We ran PET-OMat-S calculations in UPET 0.3.1 on 11 crystals of three elements and collected their density, shear modulus and bulk modulus in the table below.

| crystal | density (g/cm³) | shear modulus (GPa) | bulk modulus (GPa) |
|---|---|---|---|
| GaNi2As (Pmc2_1) | 7.896 | 49.98 | 125.15 |
| TiFe6Si6 (P6/mmm) | 5.848 | 89.88 | 178.14 |
| MgHg5S6 (Cm) | 6.415 | 16.68 | 50.54 |
| Co3PdSi4 (R3) | 7.022 | 82.43 | 199.24 |
| TiBiO3 (cubic perovskite) | 8.121 | 57.75 | 179.34 |
| CsLaSi4 (Pmmm) | 3.735 | 20.55 | 34.51 |
| NbW2Si6 (C2/m) | 8.262 | 150.18 | 198.29 |
| CsLiCl2 (P4/nmm) | 2.963 | 6.40 | 16.54 |
| GaNi2As (Pmn2_1) | 7.920 | 50.03 | 129.29 |
| Ag5AuPt6 (I4/mmm) | 15.938 | 39.15 | 144.47 |
| Hf3CN2 (Cmmm) | 13.319 | 163.54 | 250.14 |

If you sort by density, you will see the bulk modulus climb along with it for most of the crystals, though not for every one. Take Ag5AuPt6 (density 15.938 g/cm³, bulk modulus 144.47 GPa) and Co3PdSi4 (density 7.022 g/cm³, bulk modulus 199.24 GPa). The first has the higher density, but its bulk modulus is lower, which goes against the trend. No crystal in the table has a density above that of Ag5AuPt6 (15.938 g/cm³) or below that of CsLiCl2 (2.963 g/cm³).